## Crystals that contain caesium: calculated minimum direct gaps

I calculated the minimum direct gaps of 9 crystals that contain caesium with LDA in FLEUR and list the results in the table below. The structures used here had been relaxed beforehand with r2SCAN, a different method. Note on the mass column: these values follow from the formulas and were not computed.

\begin{tabular}{lrrr}
\hline
crystal & structure & mean atomic mass (u) & minimum direct gap (eV) \\
\hline
CsBe4P3 & P4/mmm & 33 & 0.83 \\
CsMg4P3 & P4/mmm & 40 & 1.44 \\
CsZnP & P-6m2 & 76 & 0.58 \\
CsCdBr3 & cubic perovskite & 97 & 0.85 \\
CsZnSb & P-6m2 & 107 & 0.28 \\
CsScI4 & Cmmm & 114 & 1.54 \\
CsPbBr3 & Pnma & 116 & 2.78 \\
Cs2AgSbI6 & Fm-3m & 126 & 1.26 \\
CsMnBi & P4/nmm & 132 & 0.50 \\
\hline
\end{tabular}

Of all entries, CsPbBr3 has the largest minimum direct gap (2.78 eV) and CsZnSb the smallest (0.28 eV). Sorting the crystals by mean atomic mass reveals no clear pattern in the minimum direct gap. I find a similar mean atomic mass for CsScI4 and CsPbBr3, 114 u against 116 u, while the minimum direct gap separates them clearly, 1.54 eV against 2.78 eV.